This table collects calculated density and volume per atom for 8 crystals of space group Cmmm. The calculations used PBE and were carried out in VASP. The mean atomic mass is not a calculated result but follows directly from the formula.

| crystal | density (g/cm³) | volume per atom (Å³) | mean atomic mass (u) |
|---|---|---|---|
| FePt | 14.9 | 14.0 | 125.46 |
| Sb2TeO4 | 5.9 | 17.4 | 62.16 |
| ZnAs | 6.4 | 18.2 | 70.15 |
| CdHg | 10.4 | 25.1 | 156.50 |
| Pr2B | 6.4 | 25.2 | 97.54 |
| TiSiTe4 | 5.6 | 28.8 | 97.73 |
| AgPbCl3 | 3.9 | 36.3 | 84.28 |
| YSbI6 | 5.5 | 36.9 | 121.51 |

At 14.9 g/cm³, the density of FePt is the highest in the set. The density of AgPbCl3, 3.9 g/cm³, is the lowest. As a rule, the density falls as the volume per atom rises, although individual crystals deviate.

Compare CdHg and Sb2TeO4: the volume per atom is 25.1 Å³ for CdHg and 17.4 Å³ for Sb2TeO4, so CdHg has the larger volume per atom. Its density is nevertheless higher, at 10.4 g/cm³ against 5.9 g/cm³. The higher density of CdHg compared with Sb2TeO4 comes from heavier atoms, not tighter packing. The mean atomic mass is 156.50 u for CdHg and 62.16 u for Sb2TeO4, while the volume per atom of CdHg is the larger. Volumes calculated with PBE are usually slightly larger than measured ones, which makes the densities slightly too low.